We consider 7 sheets that contain tellurium. Their minimum direct gap and electron affinity were calculated at the r2SCAN level with GPAW and are listed in the table. Relaxation of the crystal structures had been carried out earlier, with rev-vdW-DF2.

| crystal | form | minimum direct gap (eV) | electron affinity (eV) |
|---|---|---|---|
| Pb2TeSe | single layer | 1.18 | 3.4 |
| WTe2 | turned 180°, Te over W | 1.17 | 3.6 |
| Ge2TeSe | single layer | 0.79 | 3.7 |
| WMoTe4 | 2 layers | 1.12 | 3.8 |
| MoTe2 | 4 layers | 1.13 | 4.0 |
| SnTe | 2 layers | 0.40 | 4.0 |
| SnSb2Te4 | parallel, Te over a deeper Te | 0.45 | 4.2 |

Crystals with a larger minimum direct gap tend to have a smaller electron affinity, although the trend is not strict. MoTe2 runs against this trend. Its minimum direct gap is larger than that of Ge2TeSe (1.13 eV against 0.79 eV), yet its electron affinity is larger (4.0 eV against 3.7 eV). The electron affinity ranges from 3.4 eV for Pb2TeSe to 4.2 eV for SnSb2Te4.